## Table of formation energy, mean nearest-neighbour distance and density for crystals of three elements

The table lists the formation energy, mean nearest-neighbour distance and density of 8 crystals of three elements, calculated with vdW-DF-C09 in SIESTA. Unlike the other columns, the mean atomic mass comes directly from the formula.

```
crystal    structure  formation energy (eV/atom)  mean atomic mass (u)  mean nearest-neighbour distance (Å)  density (g/cm³)
ZnNiAu2       P4/mmm                     -0.1331                   130                                2.702             14.8
Ni3Pt3As2      P-4m2                     -0.0132                   114                                2.605             13.9
VWC2            Pmm2                     -0.2164                    65                                2.143             11.0
LaCo2Ge2      I4/mmm                     -0.5903                    80                                2.511              8.0
MgZn2O3         P3m1                     -2.0241                    34                                1.975              4.7
Ba3SbAs        Pm-3m                     -0.9047                   122                                3.293              4.5
NiH2O2         P-3m1                     -0.9668                    19                                1.205              4.3
Zn2Al2S5       P-3m1                     -1.1330                    38                                2.426              3.7
```

The formation energy and the density tend to rise together. The tendency does not hold for NiH2O2 and MgZn2O3. Although NiH2O2 has the higher formation energy of the two (-0.9668 eV/atom, -2.0241 eV/atom), its density of 4.3 g/cm³ is lower than the 4.7 g/cm³ of MgZn2O3.